### Films with (010) faces: electron affinity, ionisation energy and minimum direct gap

The table lists electron affinity, ionisation energy and minimum direct gap for 10 films with (010) faces, calculated with PBEsol+D3(BJ) in GPAW 26.7.0. Lattice parameters and atomic positions come from an earlier relaxation with PBEsol.

| crystal | crystal structure | film | electron affinity (eV) | ionisation energy (eV) | minimum direct gap (eV) |
|---|---|---|---|---|---|
| Li5BrCl4(010) | Immm | 5.1 Å | 0.736 | 6.13 | 5.40 |
| CaF2(010) | – | 7 Å, F at the surface | 1.208 | 7.86 | 6.67 |
| BaCSNCl(010) | P2_1/m | 9.1 Å | 1.757 | 5.71 | 4.01 |
| SiO2(010) | Cc | 4.4 Å | 2.159 | 8.04 | 5.88 |
| Ca2BrF3(010) | – | 7 Å, Br at the surface | 2.350 | 7.50 | 5.19 |
| Zn3HgS4(010) | Cm | 5.8 Å | 3.941 | 6.11 | 2.17 |
| Si2GeC(010) | Cm | 3.4 Å | 4.041 | 4.85 | 1.02 |
| Al2In2BAs5(010) | Cm | 7.9 Å | 4.337 | 5.18 | 0.84 |
| Al3InAs4(010) | Cm | 10.2 Å | 4.494 | 5.25 | 1.11 |
| Al2GaAsP2(010) | Imm2 | 5.9 Å | 5.056 | 5.27 | 0.69 |

Where the minimum direct gap is larger, the electron affinity is mostly smaller. Against the trend, CaF2(010), although its minimum direct gap (6.67 eV) is larger than that of Li5BrCl4(010) (5.40 eV), has an electron affinity of 1.208 eV, which is larger than the 0.736 eV of Li5BrCl4(010). Averaged over the 3 crystals that contain arsenic, the electron affinity is 4.629 eV. Over the others it is 2.313 eV.